# Calculated values: formation energy, density and volume per atom of crystals that contain zirconium

The following 13 crystals that contain zirconium are shown with formation energy, density and volume per atom. The calculations used PBE and were run in CP2K. The mean atomic mass is not a calculated result. It follows from the formula.

| crystal | structure | formation energy (eV/atom) | mean atomic mass (u) | density (g/cm³) | volume per atom (Å³) |
|---|---|---|---|---|---|
| ZrHfNb2WN5 | Imm2 | −1.1680 | 71 | 10.620 | 11.1 |
| ZrHfSO | P-6m2 | −1.8470 | 79 | 8.885 | 14.8 |
| Zr2Hf4CS5 | Cm | −1.3594 | 89 | 8.760 | 16.9 |
| ZrPtSi2 | Pmc2_1 | −0.5811 | 86 | 8.489 | 16.7 |
| ZrHf2NbO8 | Pmm2 | −3.2003 | 56 | 8.274 | 11.2 |
| Zr2Ag | I4/mmm | −0.1067 | 97 | 7.433 | 21.6 |
| Zr2TaNbO8 | P-4m2 | −2.8566 | 49 | 7.250 | 11.2 |
| Zr2AlSb | Pmn2_1 | −0.5698 | 83 | 6.400 | 21.5 |
| Zr2NbSiO8 | P-4m2 | −2.6525 | 36 | 5.427 | 11.0 |
| ZrHfNb2S8 | P2/m | −0.9324 | 59 | 5.164 | 19.1 |
| SrZrZn4Si4 | P4mm | −0.1080 | 55 | 5.076 | 18.1 |
| ZrTiSi4 | F222 | −0.5255 | 42 | 4.489 | 15.5 |
| ZrSi4C5 | I-4 | −0.1240 | 26 | 3.792 | 11.5 |

Zr2Ag has the highest formation energy in the table, −0.1067 eV/atom. ZrHf2NbO8 has the lowest formation energy, −3.2003 eV/atom. The formation energy and the volume per atom tend to go together. A higher formation energy usually comes with a larger volume per atom. This does not hold for ZrSi4C5 and Zr2Hf4CS5. ZrSi4C5 has the higher formation energy of the two, −0.1240 eV/atom against −1.3594 eV/atom. Its volume per atom of 11.5 Å³ is smaller than the 16.9 Å³ of Zr2Hf4CS5. PBE usually gives volumes slightly larger than measured. Densities are then slightly too low.